Computed volume per atom and effective electron mass across crystals of two elements

For each of 14 crystals of two elements, the table gives the volume per atom and effective electron mass as calculated with r2SCAN in VASP 6.6.1.

```
crystal  structure  volume per atom (Å³)  electron mass (mₑ)
Ta2O5         C2/c                  12.0               1.981
TiO2        P3_121                  19.8               1.205
CaBr2         Pnnm                  33.1               0.802
YF3      ReO3 type                  20.6               0.661
CsO           Immm                  26.4               0.577
GeTe2     P4_12_12                  35.1               0.520
GeO2         I-42d                  16.1               0.484
Nb2S5         Pbam                  26.9               0.480
Ge3N4        Fd-3m                  10.0               0.382
Ge7C5           R3                  13.7               0.331
RbI      CsCl type                  43.6               0.300
MgTe      wurtzite                  33.7               0.196
HgN2          C2/m                  24.9               0.193
Si5Ge7          C2                  19.7               0.180
```

In this table the effective electron mass and the volume per atom show no clear relation.